## Crystals that contain oxygen compared by band gaps

Using VASP with LAK, we calculated the band gaps of 16 crystals that contain oxygen. Here are the numbers. The geometries come from an earlier relaxation with PBE. The mean atomic mass column is derived from the formula alone and is not part of the computed results.

```
crystal             structure  mean atomic mass (u)  band gap (eV)
Al2O3                     R3m                    20           5.12
K2NbSbO6                Fm-3m                    39           2.68
TiTaAlO6               P4_2nm                    39           2.59
SrSc2SnO6                 R32                    39           1.93
GeSn3O8                  Pmmm                    46           1.35
BaSrTiRuO6               P4mm                    47           0.00
La2YAlO6               P4/mmm                    49           2.37
VWO4                   P2_1/c                    50           0.00
MnWO4                    Cmmm                    50           0.00
PrTiSO2                P4/mmm                    51           0.00
LuNbO4                  P-4m2                    55           2.31
Sr3Hf2NbO9             P4/mmm                    57           0.00
ScBiO3       cubic perovskite                    60           1.17
Sr2Zr2Se3O3              Pmmm                    64           1.22
TaIr2RuO8                Cmm2                    66           0.00
LaTiTeO2               P4/mmm                    69           0.00
```

Crystals with a larger band gap tend to have a lower mean atomic mass, though not in every case. The trend does not hold for LuNbO4 and BaSrTiRuO6. The band gap is 2.31 eV for LuNbO4 and 0.00 eV for BaSrTiRuO6, while the mean atomic mass is 55 u for LuNbO4, which is higher than the 47 u of BaSrTiRuO6.